I ran SCAN+rVV10 calculations in VASP for 6 crystals that contain germanium, and the table collects the resulting formation energy and effective hole mass.

| crystal | structure | formation energy (eV/atom) | hole mass (mₑ) |
|---|---|---|---|
| TaIrGe | half-Heusler | −0.830 | 0.594 |
| Mg2GeSnAs2P2 | C2 | −0.346 | 0.276 |
| Mg2GeSnP4 | I-4 | −0.371 | 0.327 |
| AlGeP | P3m1 | −0.428 | 0.174 |
| Mg2GeSnAs4 | I-4 | −0.329 | 0.187 |
| Mg2TiGeO6 | C2/m | −2.797 | 1.007 |

On the whole, the effective hole mass goes down as the formation energy goes up: where the formation energy is higher, the effective hole mass is usually smaller. The trend does not hold everywhere. Mg2GeSnAs2P2 has a higher formation energy than AlGeP (−0.346 eV/atom vs. −0.428 eV/atom), and still its effective hole mass (0.276 mₑ) is larger than that of AlGeP (0.174 mₑ). The formation energy is highest for Mg2GeSnAs4, with −0.329 eV/atom, and lowest for Mg2TiGeO6, with −2.797 eV/atom.